Each row gives the lattice parameter a and band gap of one of 9 crystals of space group P3_121, as calculated with LDA in the unnamed plane-wave code.

```
crystal  a (Å)  band gap (eV)
HfO2      6.09           4.33
TiO2      5.65           3.49
BaCoO2    5.62           0.00
SrCoO2    5.42           0.00
SnO2      5.03           1.52
GeO2      4.89           3.50
SiO2      4.87           5.83
Te        4.28           0.00
Se        3.95           0.24
```

Band gap does not follow lattice parameter a in any clear way across these crystals. Nearly equal lattice parameter a does not mean nearly equal band gap. For TiO2 and BaCoO2 the lattice parameter a is 5.65 Å and 5.62 Å, the band gap 3.49 eV and 0.00 eV. Down the group, lattice parameter a rises at each step: SiO2 4.87 Å, GeO2 4.89 Å, SnO2 5.03 Å. Of all entries, HfO2 has the largest lattice parameter a, at 6.09 Å, and Se the smallest, at 3.95 Å.